## The Debye temperature, Poisson's ratio, bulk modulus and minimum optical phonon frequency of crystals of space group C2/m that contain tungsten from calculation

The following table gives 8 crystals of space group C2/m that contain tungsten together with their Debye temperature, Poisson's ratio, bulk modulus and minimum optical phonon frequency, as obtained from PET-OMat-S calculations run in UPET 0.3.1.

| crystal | elastic Debye temperature (K) | Poisson's ratio | bulk modulus (GPa) | min. optical phonon at Γ (cm⁻¹) |
|---|---|---|---|---|
| In2WMoAs2 | 282 | 0.281 | 98 | 57.14 |
| Ta2W3 | 284 | 0.346 | 248 | 116.20 |
| TiW4 | 312 | 0.340 | 251 | 122.76 |
| W6Mo | 369 | 0.291 | 287 | 97.78 |
| W3MoSi6Ge2 | 540 | 0.202 | 200 | 99.45 |
| ZrHf2WC4 | 564 | 0.212 | 254 | 93.68 |
| Ti2VWO8 | 590 | 0.311 | 207 | -166.07 |
| TiV2WO8 | 594 | 0.299 | 196 | 38.75 |

The minimum optical phonon frequency and the Poisson's ratio seem to vary independently in this set of crystals, with no clear pattern linking them. Although the minimum optical phonon frequency is almost equal for W6Mo (97.78 cm⁻¹) and W3MoSi6Ge2 (99.45 cm⁻¹), their Poisson's ratio differs clearly, 0.291 against 0.202.

The phonon frequencies in the table include negative values. By convention these represent imaginary frequencies, which indicate that this form of the structure is not stable.